Values of densities for crystals that contain tungsten

Calculations with r2SCAN, performed in the unnamed plane-wave code, provide the densities of the 16 crystals that contain tungsten shown below. Unlike the other columns, the mean atomic mass is derived from the formula rather than from the calculations.

\begin{tabular}{lrrr}
\hline
crystal & structure & mean atomic mass (u) & density (g/cm³) \\
\hline
ZrHfTi2W8 & P3m1 & 153.01 & 14.29 \\
WSiGe & Fdd2 & 94.85 & 11.08 \\
W3Mo2 & Fmmm & 148.68 & 15.62 \\
TaW & P4/mmm & 182.39 & 17.98 \\
Hf2TaWO8 & Cmm2 & 70.81 & 9.75 \\
W7Mo & Pm-3 & 172.85 & 17.83 \\
WMo & Imma & 139.90 & 14.72 \\
TaWO4 & P-42\_1m & 71.46 & 10.36 \\
Na2WO4 & spinel & 41.97 & 5.20 \\
WMo3N4 & C2/m & 65.96 & 10.94 \\
WMo3N4 & Cm & 65.96 & 10.85 \\
Ti3Al8W & Amm2 & 45.27 & 4.86 \\
CrWN2 & P-3m1 & 65.96 & 12.04 \\
W2C & CdI2 type & 126.56 & 16.83 \\
CoWMo2Si8 & Immm & 54.95 & 7.01 \\
WAs & wurtzite & 129.38 & 12.31 \\
\hline
\end{tabular}

As a rule, though with some exceptions, the mean atomic mass is higher for crystals whose density is higher. The tendency does not hold for CrWN2 and TaWO4: CrWN2 has the higher density of the two, 12.04 g/cm³ against 10.36 g/cm³, but its mean atomic mass, 65.96 u, is lower than that of TaWO4, 71.46 u. Volume per atom explains why TaWO4 is less dense than CrWN2 even with heavier atoms. The values are 11.45 Å³ for TaWO4 and 9.10 Å³ for CrWN2. W2C likewise departs from the trend. Its density (16.83 g/cm³) is higher than that of ZrHfTi2W8 (14.29 g/cm³), while its mean atomic mass, at 126.56 u, is lower than the 153.01 u of ZrHfTi2W8. Because density is mean atomic mass divided by volume per atom, heavier atoms can be outweighed by a larger volume. This is the case for ZrHfTi2W8, whose atoms take up 17.78 Å³ each against 12.49 Å³ in W2C, making it the less dense crystal. Separating the 3 crystals that contain oxygen from the rest gives mean density values of 8.44 g/cm³ and 12.80 g/cm³ respectively.